For 6 sheets that contain platinum I calculated the density of states near the Fermi level and mean nearest-neighbour distance with r2SCAN, using VASP, and collected the results below.

| crystal | DOS within 0.2 eV of the Fermi level (states/eV per atom) | mean nearest-neighbour distance (Å) |
|---|---|---|
| PtS | 0.5 | 2.317 |
| PtSeS | 0.8 | 2.427 |
| PtSe | 0.6 | 2.440 |
| PtMoSe4 | 0.8 | 2.534 |
| PtTe | 0.5 | 2.602 |
| PtMoTe3Se | 0.6 | 2.626 |

Sorting by density of states near the Fermi level tells little about mean nearest-neighbour distance. The two look unrelated in this set. The largest mean nearest-neighbour distance belongs to PtMoTe3Se (2.626 Å), the smallest to PtS (2.317 Å).